The table below lists the defect formation energy and maximum gap near the Fermi level of 10 point defects in crystals that contain germanium, calculated with PBEsol in GPAW.

| crystal | crystal structure | defect | defect formation energy (eV) | max. gap near the Fermi level (eV) |
|---|---|---|---|---|
| Si2GeSn3N8 | Pm | Sn vacancy (site 2 of 3), cell of 27 atoms | 8.2 | 0.4 |
| HfSiGe2O8 | Cmmm | O vacancy (next to 1 Ge, 1 Hf and 1 Si), cell of 23 atoms | 4.5 | 2.6 |
| Si3Ge11 | Cm | Ge interstitial, cell of 43 atoms | 3.5 | 0.3 |
| SiGe3 | R3m | Si interstitial, cell of 29 atoms | 3.3 | 0.2 |
| Si3GeO8 | C2/m | Ge-on-Si antisite (site 2 of 2), cell of 36 atoms | 3.2 | 3.8 |
| ZnGeP2 | I-42d | Cu interstitial, cell of 33 atoms | 1.7 | 0.6 |
| GeBi2Te4 | – | Bi-on-Te antisite (6-fold site), sheet, cell of 28 atoms | 1.3 | 0.6 |
| Ge3Sn3N8 | C2 | H interstitial, cell of 29 atoms | 0.2 | 0.5 |
| SiGe5 | C222_1 | Ge-on-Si antisite, cell of 24 atoms | 0.1 | 0.2 |
| SiGe | R3m | Si-on-Ge antisite (site 3 of 5), cell of 30 atoms | 0.0 | 0.5 |

Within this set, the defect formation energy shows no evident dependence on the maximum gap near the Fermi level. For the rest of the table the mean defect formation energy is 1.1 eV, whereas for the 7 crystals that contain silicon it is 3.3 eV.

All defects considered are neutral. Their energies refer to atoms exchanged with the pure elements.